# Computed band gaps for crystals of space group P2_1/m

The band gaps shown here for 12 crystals of space group P2_1/m come from PBE calculations run in GPAW. These calculations start from structures that were relaxed with PBEsol beforehand. No calculation is needed for the mean atomic mass, since the formula fixes it. Band gaps calculated with PBE are usually smaller than measured ones.

| crystal | mean atomic mass (u) | band gap (eV) |
|---|---|---|
| Ge2SiN4 | 33 | 2.94 |
| HfTiO4 | 48 | 2.87 |
| BaHfAl2O6 | 47 | 2.34 |
| HfSiGeN4 | 48 | 2.16 |
| BaZrAl2O6 | 38 | 2.15 |
| BaTiAl2O6 | 34 | 1.71 |
| Bi4SeS5 | 108 | 1.12 |
| ZrHfSe4 | 98 | 0.83 |
| CuAg2Sn | 99 | 0.00 |
| MnRuP2 | 54 | 0.00 |
| NiIrGe2 | 99 | 0.00 |
| Nb2Se3 | 85 | 0.00 |

Crystals with a larger band gap tend to have a lower mean atomic mass. HfTiO4 doesn't follow this tendency: its band gap is larger than that of BaTiAl2O6 (2.87 eV against 1.71 eV), yet its mean atomic mass is higher (48 u against 34 u). The same happens with Bi4SeS5 and MnRuP2: Bi4SeS5 has the larger band gap, 1.12 eV versus 0.00 eV, while its mean atomic mass is higher, 108 u versus 54 u. The 4 crystals that contain oxygen have a mean band gap of 2.27 eV, the others one of 0.88 eV.